This memo reports the maximum shift of a host atom, outward shift of the neighbours and defect formation energy of 19 point defects in crystals that contain sulfur. All values were calculated with PBEsol using VASP.

```
crystal       crystal structure                                                                                         defect  max. shift of a host atom (Å)  mean outward shift of neighbours (Å)  defect formation energy (eV)
NaYS2                      R-3m                                                                   Na vacancy, cell of 27 atoms                          0.043                                  0.04                         3.551
Cd4TeSeS2                  Amm2                                                             S-on-Te antisite, cell of 32 atoms                          0.212                                 -0.21                        -0.659
Sb2TeSeS                      –                                              Te vacancy (6-fold site), sheet, cell of 19 atoms                          0.526                                 -0.16                         1.470
Co3Sn2S2                   R-3m                                              Co-on-Sn antisite (6-fold site), cell of 28 atoms                          0.100                                  0.06                         2.672
ReTeS                     F-43m                                                             Re-on-S antisite, cell of 24 atoms                          0.175                                 -0.09                         5.324
Mg2Zn3SeS4                  R3m                                               Se-on-S antisite (site 2 of 4), cell of 30 atoms                          0.122                                  0.09                         0.267
Zn2CdHgS4                  P3m1  S vacancy (next to 3 Hg and 1 Zn), +2.4% biaxial strain in the (0001) plane, cell of 31 atoms                          0.572                                 -0.33                         1.731
Zn2Cd2TeSe2S               P3m1                                                            Cd-on-Te antisite, cell of 32 atoms                          0.086                                  0.06                         3.020
MgZn2CdS4                  Amm2                                            S vacancy (next to 2 Mg and 2 Zn), cell of 31 atoms                          0.381                                 -0.27                         4.008
PdS                   NiAs type                           Pd vacancy, +2% biaxial strain in the (0001) plane, cell of 35 atoms                          0.152                                 -0.02                         0.341
PbSnS2                     Pmmm                                              Sn-on-Pb antisite (site 1 of 2), cell of 24 atoms                          0.050                                 -0.05                         0.194
MgZn5Te3S3                 P3m1                                              Zn-on-Te antisite (site 1 of 3), cell of 36 atoms                          0.239                                 -0.11                         3.277
ZnCd3Se2S2                 P3m1                                            S vacancy (next to 1 Cd and 3 Zn), cell of 31 atoms                          0.875                                  0.00                         2.870
CaYPS                      Pmmm                           Y vacancy, −1.6% biaxial strain in the (100) plane, cell of 31 atoms                          0.097                                  0.07                         7.226
Ag2S                       Cmcm                      Ag-on-S antisite, −1% biaxial strain in the (001) plane, cell of 24 atoms                          1.046                                  0.02                         1.308
ZrSiS                      Cmme                          Zr vacancy, +1.6% biaxial strain in the (110) plane, cell of 23 atoms                          0.122                                  0.00                         4.759
CdHgSeS                     R3m                                                             S-on-Se antisite, cell of 28 atoms                          0.090                                 -0.09                        -0.082
MgS                      P6_3mc                                                      S vacancy (site 2 of 2), cell of 31 atoms                          0.272                                 -0.18                         4.232
Zn3Hg2Te3S2                 R3m                                            S vacancy (next to 1 Hg and 3 Zn), cell of 29 atoms                          1.416                                  0.22                         1.727
```

At 7.226 eV, the defect formation energy of the Y vacancy in CaYPS is the highest in this set. That of the S-on-Te antisite in Cd4TeSeS2, at -0.659 eV, is the lowest. The values of defect formation energy do not follow those of outward shift of the neighbours in any recognizable pattern here. A mean defect formation energy of 1.148 eV is obtained for the 6 crystals that contain selenium, against 3.104 eV for all others.